## Comparison of crystals of space group P4/nmm by volumes per atom

The 16 crystals of space group P4/nmm in the table were treated with PET-OMAD-S in UPET, and their volumes per atom are given as calculated. The mean atomic mass is not a calculated result but follows directly from the chemical formula.

| crystal | volume per atom (Å³) | mean atomic mass (u) |
|---|---|---|
| CaSiBN | 12.49 | 23.2 |
| Al2GaN3 | 8.68 | 27.6 |
| TiNi | 13.10 | 53.3 |
| SrBrF | 21.23 | 62.2 |
| LaCuSO | 16.32 | 62.6 |
| BaAl2 | 28.02 | 63.8 |
| SrZnSbF | 21.13 | 73.4 |
| HfNbC2 | 11.60 | 73.9 |
| TiCd | 18.17 | 80.1 |
| NaAgTe | 24.90 | 86.2 |
| CuBiSeO | 16.87 | 91.9 |
| BaGa2 | 26.81 | 92.3 |
| InAgSe2 | 21.86 | 95.2 |
| HfPdGe | 17.65 | 119.2 |
| BaIn2 | 33.17 | 122.3 |
| SnPbTe2 | 32.26 | 145.3 |

Crystals with a higher mean atomic mass tend to have a larger volume per atom as well. The trend does not hold for HfPdGe relative to BaAl2. The mean atomic mass is higher for HfPdGe (119.2 u) than for BaAl2 (63.8 u), while the volume per atom is smaller for HfPdGe (17.65 Å³) than for BaAl2 (28.02 Å³). BaIn2 has the largest volume per atom in the table, at 33.17 Å³, and Al2GaN3 the smallest, at 8.68 Å³.